The table lists the density and mean nearest-neighbour distance of 7 crystals of space group I-42m, as calculated with SevenNet-0 in SevenNet.

\begin{tabular}{lrr}
\hline
crystal & density (g/cm³) & mean nearest-neighbour distance (Å) \\
\hline
ZrTi3O8 & 4.7 & 1.9106 \\
Ba6HfTiO10 & 5.9 & 2.2696 \\
LiLaSn2O6 & 6.1 & 2.1513 \\
NaLaRu2O6 & 6.4 & 2.0895 \\
BaSc2HfO6 & 6.4 & 2.1392 \\
Cu2HgSnO4 & 7.4 & 2.0840 \\
ZrHf2SnO8 & 8.3 & 2.0476 \\
\hline
\end{tabular}

The density ranges from 4.7 g/cm³ for ZrTi3O8 to 8.3 g/cm³ for ZrHf2SnO8. No clear relation between the mean nearest-neighbour distance and the density is seen in this table. Among the crystals, 3 contain tin. Their mean density is 7.3 g/cm³, against 5.9 g/cm³ for the remainder.